This table covers 13 crystals of space group R3m. For each, the band gap and effective electron mass were computed with r2SCAN. VASP 6.6.1 was used.

```
crystal      band gap (eV)  electron mass (mₑ)
LiAlTe2               0.76                 0.2
KNbSe3                0.32                 0.4
Cd4Te2SeS             0.50                 0.1
Al4GaSb2As3           0.43                 0.1
CaZnIN                0.68                 0.2
Cd5SeS4               1.18                 0.1
AlInCdO4              1.51                 0.3
Zn3BeSe4              2.29                 0.2
BeHgS2                1.20                 0.2
MgCdS2                2.42                 0.2
GePb3Te4              1.05                 0.2
HfSnO3                3.14                 0.4
Ge3Sn2Te4Se           0.53                 0.3
```

At the top of the range in band gap stands HfSnO3, with 3.14 eV. At the bottom stands KNbSe3, with 0.32 eV. The effective electron mass and the band gap are not related in any clear way here.